Calculated mean nearest-neighbour distance and formation energy for crystals that contain titanium

Each of the 16 crystals that contain titanium in the table has its mean nearest-neighbour distance and formation energy listed, as calculated with LDA in VASP. Whether all of these crystals can be made is not something these calculations tell us, and some are known only on paper.

| crystal | structure | mean nearest-neighbour distance (Å) | formation energy (eV/atom) |
|---|---|---|---|
| SrTiO3 | P4mm | 2.0750 | −3.586 |
| Sc2TiSiO7 | Cm | 1.7668 | −3.607 |
| ZrTi3Si4 | Pmmm | 2.6077 | −0.605 |
| Ti2TaCo3 | P4/mmm | 2.4795 | −0.390 |
| TiAlNi | Amm2 | 2.4486 | −0.505 |
| SrCaZrTiO6 | I-4 | 2.0601 | −3.628 |
| TiTaPN | I-4m2 | 2.1278 | −0.997 |
| TiV2B6 | R-3m | 1.9051 | −0.915 |
| Ti3WN4 | P-3m1 | 2.1152 | −1.599 |
| ScTi6Ta | P-6m2 | 2.8327 | 0.055 |
| TiFe5Co6 | P2/m | 2.3901 | −0.035 |
| Li2TiMoO6 | R-3 | 1.9140 | −2.724 |
| Ti2NbN3 | C2/m | 2.0979 | −1.938 |
| HfTiO4 | Pmc2_1 | 1.8786 | −3.524 |
| TiGa2Ag | P4/mmm | 2.7436 | −0.348 |
| Ti2TaC3 | Immm | 2.1485 | −0.896 |

In most pairs, the crystal with the larger mean nearest-neighbour distance also has the higher formation energy. An exception appears with SrTiO3 (mean nearest-neighbour distance 2.0750 Å, formation energy −3.586 eV/atom) and TiV2B6 (mean nearest-neighbour distance 1.9051 Å, formation energy −0.915 eV/atom): the crystal with the larger mean nearest-neighbour distance, SrTiO3, has the lower formation energy. The 5 crystals that contain oxygen have a mean formation energy of −3.414 eV/atom. The others average −0.743 eV/atom.